### Work function and density of states near the Fermi level of films with (001) faces that contain nickel

Below are work function and density of states near the Fermi level of 14 films with (001) faces that contain nickel. All values were calculated with PBEsol in SIESTA. Structures were relaxed beforehand with PBE.

| crystal | crystal structure | film | work function (eV) | DOS within 0.2 eV of the Fermi level (states/eV per atom) |
|---|---|---|---|---|
| Ni(001) | fcc | 8.8 Å | 4.83 | 1.78 |
| NiMo(001) | P4/nmm | 10.9 Å | 3.79 | 1.59 |
| Ni3Pd2(001) | C2/m | 5.5 Å | 4.52 | 1.57 |
| Ni2Cu3(001) | Immm | 6.3 Å | 4.12 | 1.24 |
| AlCo2Ni2Pt(001) | – | 13 Å, Al at the surface | 4.63 | 1.16 |
| ZrNi(001) | Cmcm | 8.1 Å | 3.36 | 0.93 |
| Ni3CuSn2(001) | Immm | 6.4 Å | 4.37 | 0.90 |
| Mn3Ni2O5(001) | – | 11 Å, Ni at the surface | 4.35 | 0.78 |
| BaNi2As2(001) | C2/m | 7.9 Å | 3.96 | 0.55 |
| Ni2Ge(001) | Pnma | 14.6 Å | 4.39 | 0.54 |
| NiGe(001) | Pnma | 11.7 Å | 4.34 | 0.48 |
| NiPdSi2(001) | P2_1/m | 11.8 Å | 4.54 | 0.43 |
| NiSi(001) | Pnma | 11.2 Å | 4.33 | 0.39 |
| AlNi(001) | P2_13 | 11.6 Å | 4.25 | 0.33 |

Here work function says little about density of states near the Fermi level. Similar work function, different density of states near the Fermi level: Ni3Pd2(001) at 4.52 eV and 1.57 states/eV per atom, NiPdSi2(001) at 4.54 eV and 0.43 states/eV per atom. The density of states near the Fermi level of Ni(001), 1.78 states/eV per atom, is the highest in the table. That of AlNi(001), 0.33 states/eV per atom, is the lowest.